The table holds calculated shear modulus, Debye temperature and elastic constant C12 for 14 crystals that contain magnesium. The method was PBE, and the program was CP2K.

| crystal | shear modulus (GPa) | elastic Debye temperature (K) | C12 (GPa) |
|---|---|---|---|
| MgTe (zinc blende) | 16.12 | 214.9 | 27.2 |
| MgCuSb (half-Heusler) | 16.89 | 212.9 | 44.3 |
| MgTe2 (Pa-3) | 22.28 | 222.2 | 24.9 |
| Mg7Nb (Fm-3m) | 28.22 | 397.2 | 38.4 |
| Mg7Ta (Fm-3m) | 28.80 | 346.9 | 40.3 |
| MgZr3 (Cu3Au type) | 40.37 | 319.3 | 61.1 |
| Mg2Si (antifluorite) | 46.77 | 573.1 | 22.6 |
| MgSnN2 (R3m) | 54.72 | 456.3 | 71.5 |
| MgCdSn2O6 (R3) | 55.47 | 429.2 | 109.3 |
| MgGeN2 (R3m) | 65.23 | 566.8 | 84.0 |
| Mg2ZrGeO6 (R3) | 74.44 | 596.9 | 122.5 |
| Mg2HfGeO6 (R3) | 79.25 | 543.0 | 124.8 |
| MgTiO3 (R-3) | 84.30 | 714.5 | 131.6 |
| MgTiO3 (cubic perovskite) | 89.60 | 745.9 | 104.8 |

MgTiO3 (cubic perovskite) has the highest shear modulus in the table, 89.60 GPa. The lowest shear modulus belongs to MgTe, with 16.12 GPa. There is a trend. A higher shear modulus tends to go with a higher Debye temperature. Compare MgZr3 and Mg7Nb. The shear modulus is higher for MgZr3, 40.37 GPa against 28.22 GPa. Still, the Debye temperature of MgZr3 is lower, 319.3 K against 397.2 K. The mean shear modulus is 76.61 GPa for the 5 crystals that contain oxygen. For the others it is 35.49 GPa.